Lattice parameter c and mean nearest-neighbour distance for crystals of space group P-31m: calculated values

For 6 crystals of space group P-31m, we calculated lattice parameter c and mean nearest-neighbour distance with HSE06 as implemented in VASP, and the results are collected below. The mean atomic mass in the table is not a calculated result: it follows directly from the chemical formula.

```
crystal	mean atomic mass (u)	c (Å)	mean nearest-neighbour distance (Å)
Li2HfF6	34.04	4.630	2.01
SrRu2O6	42.86	5.166	1.99
SrBi2O6	66.84	5.395	2.15
GaSiO3	29.16	6.104	1.80
SrBi2S6	77.55	6.579	2.65
SrAs2S6	47.76	6.616	2.41
```

For the mean nearest-neighbour distance, the extremes are SrBi2S6 (2.65 Å) and GaSiO3 (1.80 Å). The mean atomic mass and the mean nearest-neighbour distance move in the same direction for most of these crystals, with a higher mean atomic mass generally meaning a larger mean nearest-neighbour distance. The tendency does not hold for SrRu2O6 compared with Li2HfF6. Although the mean atomic mass of SrRu2O6 is higher, at 42.86 u against 34.04 u, its mean nearest-neighbour distance of 1.99 Å is smaller than the 2.01 Å of Li2HfF6.